# Elastic constant C11, Young's modulus and band gap for a set of crystals of two elements

For 9 crystals of two elements, the table gives elastic constant C11, Young's modulus and band gap as calculated with r2SCAN+D3(BJ) in GPAW 26.7.0. The formula alone fixes the mean atomic mass, so it is not a result of the calculations.

| crystal | structure | C11 (GPa) | Young's modulus (GPa) | band gap (eV) | mean atomic mass (u) |
|---|---|---|---|---|---|
| NaF | rock salt | 129.4 | 91 | 7.337 | 21.0 |
| SiS2 | P4_2/nmc | 192.1 | 56 | 1.932 | 30.7 |
| TiTe2 | CdI2 type | 85.6 | 56 | 0.000 | 101.0 |
| KCl | rock salt | 54.6 | 29 | 5.980 | 37.3 |
| RbCl | rock salt | 46.4 | 23 | 5.649 | 60.5 |
| CsI | CsCl type | 25.6 | 21 | 4.617 | 129.9 |
| CsCl | rock salt | 38.4 | 17 | 5.557 | 84.2 |
| PI3 | P6_3 | 17.0 | 13 | 2.221 | 102.9 |
| PCl3 | P6_3 | 12.6 | 10 | 4.269 | 34.3 |

The elastic constant C11 mostly rises with the Young's modulus: a higher Young's modulus tends to mean a higher elastic constant C11. Against this tendency, NaF has a higher Young's modulus than SiS2 (91 GPa against 56 GPa) and yet a lower elastic constant C11 (129.4 GPa against 192.1 GPa). Averaged over the 4 crystals that contain chlorine, the elastic constant C11 is 38.0 GPa, against 89.9 GPa for the others.